Crystals that contain silver: calculated density and volume per atom

We calculated the density and volume per atom for 13 crystals that contain silver and collected the results in the table below. The method was PET-MAD-S 1.6, and the program was UPET 0.3.1. Unlike the other columns, the mean atomic mass needed no calculation. We worked it out from the formula.

| crystal | structure | density (g/cm³) | volume per atom (Å³) | mean atomic mass (u) |
|---|---|---|---|---|
| Cs2AgBiCl6 | Fm-3m | 4.172 | 31.7 | 80 |
| AlAgTe2 | Pm | 5.821 | 27.8 | 98 |
| SrAgBiSe3 | P2_1/m | 6.426 | 27.6 | 107 |
| InAgCl2 | R-3m | 4.694 | 26.0 | 73 |
| AgSb3 | Cu3Au type | 7.822 | 25.1 | 118 |
| Ag4Te3 | R-3m | 7.754 | 24.9 | 116 |
| InAgBi | Imm2 | 9.625 | 24.8 | 144 |
| In4Ag3Bi | Pm | 8.654 | 23.8 | 124 |
| AgSnSe2 | R-3m | 6.893 | 23.2 | 96 |
| Ag2BrCl | Fd-3m | 6.026 | 22.8 | 83 |
| NaLiAg2Cl4 | Pmm2 | 3.884 | 20.7 | 48 |
| Ag3Sn | Imm2 | 9.680 | 19.0 | 111 |
| LiAg2Ge | Heusler | 7.602 | 16.1 | 74 |

- Of all the crystals, Ag3Sn had the highest density (9.680 g/cm³), while NaLiAg2Cl4 had the lowest (3.884 g/cm³).
- The mean atomic mass and the density tended to move together. Crystals whose mean atomic mass was higher mostly had a density that was higher.
- Not all crystals followed this. Compared with LiAg2Ge, AlAgTe2 had a higher mean atomic mass, 98 u against 74 u, and still a lower density, 5.821 g/cm³ against 7.602 g/cm³.
- At first it may seem odd that AlAgTe2 was less dense than LiAg2Ge while having heavier atoms. The explanation was the space each atom occupied, 27.8 Å³ for AlAgTe2 against 16.1 Å³ for LiAg2Ge. Density is mean atomic mass divided by volume per atom, and here the volume won.
- With a mean atomic mass of 73 u, InAgCl2 was almost level with LiAg2Ge at 74 u. The density, however, was 4.694 g/cm³ for InAgCl2 and 7.602 g/cm³ for LiAg2Ge.
- We split the table into two groups. The 4 crystals that contain chlorine had a mean density of 4.694 g/cm³, and the rest had a mean of 7.809 g/cm³.